### Carbon vacancies in crystals that contain carbon compared by density of states near the Fermi level and defect formation energy

The rows hold 8 carbon vacancies in crystals that contain carbon. Their density of states near the Fermi level and defect formation energy are calculated values, obtained with PBEsol in GPAW.

```
crystal     crystal structure                                                              defect  DOS within 0.4 eV of the Fermi level (states/eV per atom)  defect formation energy (eV)
MoSiC2                  P-4m2                                         C vacancy, cell of 31 atoms                                                       0.60                          0.15
Hf2TaNbC4                P2/m           C vacancy (next to 3 Hf, 1 Nb and 2 Ta), cell of 31 atoms                                                       0.29                          1.01
Al2CS                    R-3m                                         C vacancy, cell of 27 atoms                                                       0.16                          1.93
HfWC                     P3m1                                         C vacancy, cell of 26 atoms                                                       0.51                          2.65
Ti3NbAl2C2               P3m1                          C vacancy (next to 6 Ti), cell of 31 atoms                                                       0.46                          3.03
Ta2VC3                 I4/mmm                  C vacancy (next to 5 Ta and 1 V), cell of 29 atoms                                                       0.46                          0.47
SiC                    I4/mmm  C vacancy, +2% biaxial strain in the (001) plane, cell of 31 atoms                                                       0.11                          1.13
Ta2Si3C5                  R3m                           C vacancy (site 2 of 5), cell of 39 atoms                                                       0.30                          0.91
```

The C vacancy in Ti3NbAl2C2 has the highest defect formation energy in the table, 3.03 eV. The C vacancy in MoSiC2 has the lowest defect formation energy, 0.15 eV. Across these rows, defect formation energy and density of states near the Fermi level vary without a clear pattern. Averaged over the 3 crystals that contain silicon, the defect formation energy is 0.73 eV. Over all other crystals it is 1.82 eV. Neutral defects only. Each energy assumes atoms are exchanged with the pure elements.